Calculated shear modulus and elastic constant C33 of crystals that contain copper

We start with 9 crystals that contain copper. Their shear modulus and elastic constant C33 were calculated with PBEsol in VASP, and the table shows the results. The mean atomic mass, by contrast, is not a result of the calculations. It can be found from the formula.

| crystal | structure | shear modulus (GPa) | mean atomic mass (u) | C33 (GPa) |
|---|---|---|---|---|
| Al2CuAgO4 | P-6m2 | 71 | 36.17 | 535.26 |
| Ti2AlCuO6 | R3 | 82 | 28.23 | 303.99 |
| Cu3Pd3Sn2 | P-6m2 | 47 | 93.41 | 254.36 |
| CuSbN2 | I-42d | 42 | 53.33 | 204.69 |
| Al3CuAg | P3m1 | 28 | 50.47 | 177.77 |
| Zn3Ni2Cu | P4/mmm | 51 | 62.85 | 168.08 |
| Ga2CuPSe2 | I-4m2 | 36 | 65.32 | 107.94 |
| NbCu3Se4 | I-42m | 12 | 74.93 | 90.85 |
| Cs2CuBiF6 | P4/mmm | 15 | 65.23 | 17.74 |

The shear modulus is highest for Ti2AlCuO6 (82 GPa) and lowest for NbCu3Se4 (12 GPa). As a rule, though not without exceptions, the crystals whose shear modulus is higher also have a higher elastic constant C33. Look at Zn3Ni2Cu and CuSbN2 to see that the rule is not strict: Zn3Ni2Cu has a higher shear modulus (51 GPa against 42 GPa), but a lower elastic constant C33 (168.08 GPa against 204.69 GPa). If we separate out the 3 crystals that contain aluminium, their shear modulus averages 60 GPa, against 34 GPa for the others. Not every crystal in this list is necessarily one that can be made. Calculations of this kind cannot settle that question, and some of the crystals exist only on paper.